This table holds calculated density and lattice parameter a for 8 crystals of the NiAs type. The calculations were done in the unnamed plane-wave code at the rVV10 level. Mind that the mean atomic mass is not calculated here. It is fixed by the chemical formula.

| crystal | mean atomic mass (u) | density (g/cm³) | a (Å) |
|---|---|---|---|
| CuSn | 91 | 7.617 | 4.236 |
| TiCu | 56 | 5.589 | 4.000 |
| SnS | 75 | 4.814 | 4.049 |
| GeTe | 100 | 5.761 | 4.247 |
| CuBi | 136 | 10.065 | 4.462 |
| AlCu | 45 | 4.792 | 3.768 |
| GeS | 52 | 4.053 | 3.822 |
| GeSe | 76 | 5.209 | 3.987 |

There is a tendency for the mean atomic mass to be higher when the lattice parameter a is larger. One exception is TiCu. Its lattice parameter a is larger than that of GeSe (4.000 Å against 3.987 Å), and still its mean atomic mass, at 56 u, is lower than that of GeSe, at 76 u. The series GeS 3.822 Å, GeSe 3.987 Å, GeTe 4.247 Å replaces one element by the next heavier member of its group each time. The lattice parameter a grows with every replacement. The largest lattice parameter a in the table belongs to CuBi, at 4.462 Å. The smallest belongs to AlCu, at 3.768 Å.